### Crystals of space group R3m, with calculated volume per atom and density

The table below gives volume per atom and density for 13 crystals of space group R3m, calculated with PBE using Quantum ESPRESSO. The mean atomic mass in the table is not a result of the calculations. It follows directly from the formula.

| crystal | volume per atom (Å³) | density (g/cm³) | mean atomic mass (u) |
|---|---|---|---|
| V3IrO6 | 21.08 | 3.5 | 44.10 |
| Al4As3P | 22.81 | 3.3 | 45.46 |
| Ga3BiO7 | 12.84 | 6.2 | 48.19 |
| MgZn3CdS5 | 21.92 | 3.7 | 49.32 |
| GeS | 21.05 | 4.1 | 52.34 |
| ZrHfCN | 12.39 | 9.9 | 73.93 |
| Ta2NbMoC4 | 11.01 | 11.3 | 74.85 |
| In5AsP4 | 27.01 | 4.8 | 77.29 |
| SiSn3 | 32.29 | 4.9 | 96.05 |
| CdHgSeS | 28.37 | 6.2 | 106.01 |
| GaInSb2 | 33.30 | 5.3 | 107.02 |
| Cd5Te4S | 34.25 | 5.4 | 110.45 |
| HgPbBiAs | 36.82 | 7.8 | 172.92 |

Across the table, a higher mean atomic mass tends to go with a larger volume per atom. Ta2NbMoC4 and Al4As3P go against this tendency. Ta2NbMoC4 has the higher mean atomic mass of the two (74.85 u against 45.46 u), yet its volume per atom (11.01 Å³) is smaller than that of Al4As3P (22.81 Å³). ZrHfCN and V3IrO6 also go against the tendency. The mean atomic mass of ZrHfCN is 73.93 u and that of V3IrO6 is 44.10 u, while their volumes per atom are 12.39 Å³ and 21.08 Å³, so the volume per atom of ZrHfCN is smaller.